# Effective hole mass and volume per atom in a set of crystals of space group P-43m

The table below lists the effective hole mass and volume per atom of 12 crystals of space group P-43m, calculated with PBE in CP2K 2026.2.

```
crystal     hole mass (mₑ)  volume per atom (Å³)
GaIn3P4               0.12                  25.1
Ga3BP4                0.29                  18.4
Al4AsP3               0.31                  21.6
SnC7                  0.37                   8.1
B4AsN3                0.39                   7.8
SrLi3ScTe4            0.68                  34.0
NbAg3S4               0.81                  28.6
Hf3SnC4               1.00                  16.2
Li3NbTe4              1.14                  36.0
Sc3AlN4               2.00                  13.6
ScAl3N4               2.05                  11.6
K4SnS4                5.86                  32.0
```

The crystals K4SnS4 and GaIn3P4 mark the two ends of the range in effective hole mass, with 5.86 mₑ and 0.12 mₑ, respectively. Comparing the columns for volume per atom and effective hole mass reveals no consistent trend.